Point defects in crystals that contain silicon: maximum atomic spin moment, change in volume per atom, distance to the site's neighbours and maximum gap near the Fermi level

Using SIESTA 5.4.2 at the PBE level, the maximum atomic spin moment, change in volume per atom, distance to the site's neighbours and maximum gap near the Fermi level were obtained for 7 point defects in crystals that contain silicon. They are listed below.

```
crystal,crystal structure,defect,max. spin moment of an atom (μB),change in volume (%),mean distance to neighbours (Å),max. gap near the Fermi level (eV)
SiSn3O8,R-3,"Bi-doped, cell of 24 atoms",0.12,3.761,2.299,0.9
Mg4SiGeO8,P3m1,"Li-doped, cell of 28 atoms",0.17,2.120,2.301,3.6
SiO2,C2,"H-doped, cell of 24 atoms",0.24,2.018,1.702,3.3
Si3N4,P6_3/m,6.25% C,0.55,1.519,1.831,2.4
SiBi12O20,I23,"N-doped, cell of 33 atoms",0.74,1.195,2.331,1.4
TiSi2O6,C2,"Ag-doped, cell of 36 atoms",0.18,0.847,2.014,2.7
ScInSi2O7,C2,"N-doped, cell of 33 atoms",0.77,0.657,1.702,1.7
```

- Where the change in volume per atom is larger, the maximum atomic spin moment is mostly smaller.
- The tendency does not hold for Si3N4 with 6.25% C and Ag-doped TiSi2O6. Although Si3N4 with 6.25% C has the larger change in volume per atom of the two (1.519 %, 0.847 %), its maximum atomic spin moment of 0.55 μB is larger than the 0.18 μB of Ag-doped TiSi2O6.
- The largest change in volume per atom belongs to Bi-doped SiSn3O8 (3.761 %) and the smallest to N-doped ScInSi2O7 (0.657 %).